# Calculated maximum gap near the Fermi level, distance to the site's neighbours and change in volume per atom of boron-doped crystals

Using VASP, the maximum gap near the Fermi level, distance to the site's neighbours and change in volume per atom were calculated at the r2SCAN level for 14 boron-doped crystals, and the values are summarised in the following table.

```
crystal     crystal structure                     defect  max. gap near the Fermi level (eV)  mean distance to neighbours (Å)  change in volume (%)
Sr2SiCN4                 C2/m  B-doped, cell of 32 atoms                                0.99                             1.33                 −0.14
GeC               zinc blende  B-doped, cell of 32 atoms                                1.67                             2.01                  1.10
Si                   P6_3/mmc  B-doped, cell of 36 atoms                                0.55                             2.08                 −2.54
Si7Sn                   P-4m2  B-doped, cell of 32 atoms                                0.20                             2.10                 −2.77
BeF2                   P6_222  B-doped, cell of 27 atoms                                8.59                             1.41                 −0.23
Si7SnC8                    Cm  B-doped, cell of 32 atoms                                1.96                             1.97                  1.37
MgZnSiO4                   Cm  B-doped, cell of 28 atoms                                3.09                             1.64                 −1.30
Si2N2O                 Cmc2_1  B-doped, cell of 30 atoms                                5.33                             1.56                 −2.45
Si2Ge                      Pm  B-doped, cell of 24 atoms                                0.56                             2.12                 −3.46
Si3Ge5Sn2                  Cm  B-doped, cell of 30 atoms                                0.24                             2.14                 −2.84
Si2GeSn                   R3m  B-doped, cell of 28 atoms                                0.34                             2.23                 −3.02
GaN               zinc blende  B-doped, cell of 32 atoms                                2.29                             1.66                 −3.67
Zn3CdHg2S6               P3m1  B-doped, cell of 36 atoms                                0.39                             2.01                 −1.30
Si5SnN8                    Pm  B-doped, cell of 28 atoms                                2.71                             1.68                 −2.47
```

In general, the maximum gap near the Fermi level tends to be smaller where the distance to the site's neighbours is larger. This tendency is not without exceptions. B-doped Si5SnN8 has a larger distance to the site's neighbours than B-doped Sr2SiCN4 (1.68 Å against 1.33 Å), yet its maximum gap near the Fermi level is larger (2.71 eV against 0.99 eV). The largest distance to the site's neighbours in the table is that of B-doped Si2GeSn (2.23 Å), and the smallest is that of B-doped Sr2SiCN4 (1.33 Å).